Results for crystals of space group P-6m2 that contain tellurium: density, lattice parameter a and density of states near the Fermi level

The table lists density, lattice parameter a and density of states near the Fermi level for 7 crystals of space group P-6m2 that contain tellurium. I calculated every value with LDA, running CP2K.

```
crystal  density (g/cm³)   a (Å)  DOS within 0.2 eV of the Fermi level (states/eV per atom)
BiSbTe4              7.4  4.1029                                                        0.7
VBiTe4               7.8  3.6332                                                        0.6
LaSbTe4              6.3  4.3744                                                        0.6
YSbTe4               6.3  4.2193                                                        0.6
Ti2P4Te              3.5  4.3074                                                        0.5
MoSnTe4              7.4  3.5842                                                        0.4
ZrMoTe4              7.2  3.6608                                                        0.3
```

Where the lattice parameter a is larger, the density tends to be lower. BiSbTe4 doesn't follow this. Its lattice parameter a is larger than that of ZrMoTe4 (4.1029 Å against 3.6608 Å), yet its density, 7.4 g/cm³, is higher than the 7.2 g/cm³ of ZrMoTe4. In terms of density, the range runs from 3.5 g/cm³ for Ti2P4Te up to 7.8 g/cm³ for VBiTe4.